We calculated the formation energies for 9 crystals of space group P4/mmm that contain chlorine, using PBEsol in GPAW, and collected the results in the table that follows. Keep in mind that the mean atomic mass is fixed by the formula and isn't calculated.

| crystal | mean atomic mass (u) | formation energy (eV/atom) |
|---|---|---|
| Na2AlAuCl6 | 48.26 | -1.20 |
| RbZr2PCl6 | 51.16 | -1.08 |
| Cs2AgBiCl6 | 79.54 | -1.34 |
| CsAgGe2Cl6 | 59.87 | -0.90 |
| RbAu3IBrCl2 | 119.26 | -0.26 |
| Rb5PCl2 | 66.15 | -0.97 |
| CsRbCl2 | 72.32 | -2.00 |
| Cs2SrSnCl6 | 68.48 | -1.92 |
| CsSnIBrCl | 98.77 | -1.28 |

RbAu3IBrCl2 comes out with the highest formation energy in the table, -0.26 eV/atom, while CsRbCl2 has the lowest, -2.00 eV/atom. If you try to line up the mean atomic masses against the formation energies, no clear pattern comes out for these crystals. If you split the table, the 5 crystals that contain caesium come to a mean formation energy of -1.49 eV/atom, and the rest to -0.88 eV/atom.